Table of Fermi velocity and density of states near the Fermi level for crystals that contain tantalum

We calculated the Fermi velocity and density of states near the Fermi level of 9 crystals that contain tantalum. The method was r2SCAN. The program was VASP. The results are collected in the table below. The column with the mean atomic mass needs no calculation. You can get it from the formula alone.

| crystal | structure | mean Fermi velocity (×10⁵ m/s) | DOS within 0.2 eV of the Fermi level (states/eV per atom) | mean atomic mass (u) |
|---|---|---|---|---|
| ZrTa | P-3m1 | 2.8 | 1.56 | 136 |
| Ta2SiC | Pmm2 | 3.4 | 0.52 | 100 |
| ZrTaZnPt | P4mm | 4.1 | 0.85 | 133 |
| TaRu | R-3m | 5.0 | 0.98 | 141 |
| TaRu | P4/mmm | 5.1 | 0.92 | 141 |
| NaTaP2 | R-3m | 5.5 | 0.25 | 66 |
| Ta3Nb | Fm-3m | 5.8 | 1.32 | 159 |
| TaZn3 | Cu3Au type | 6.2 | 0.30 | 94 |
| HfTaC2 | P-6m2 | 6.6 | 0.26 | 96 |

There is a tendency in the table. Crystals with a higher density of states near the Fermi level generally show a higher mean atomic mass. It holds for most crystals, but not necessarily for all. Not every crystal follows this trend. Compare ZrTa with TaRu (R-3m). ZrTa has the higher density of states near the Fermi level of the two, 1.56 states/eV per atom against 0.98 states/eV per atom. Yet its mean atomic mass is lower, 136 u against 141 u. The density of states near the Fermi level is highest for ZrTa. Its value is 1.56 states/eV per atom. The density of states near the Fermi level is lowest for NaTaP2. Its value is 0.25 states/eV per atom.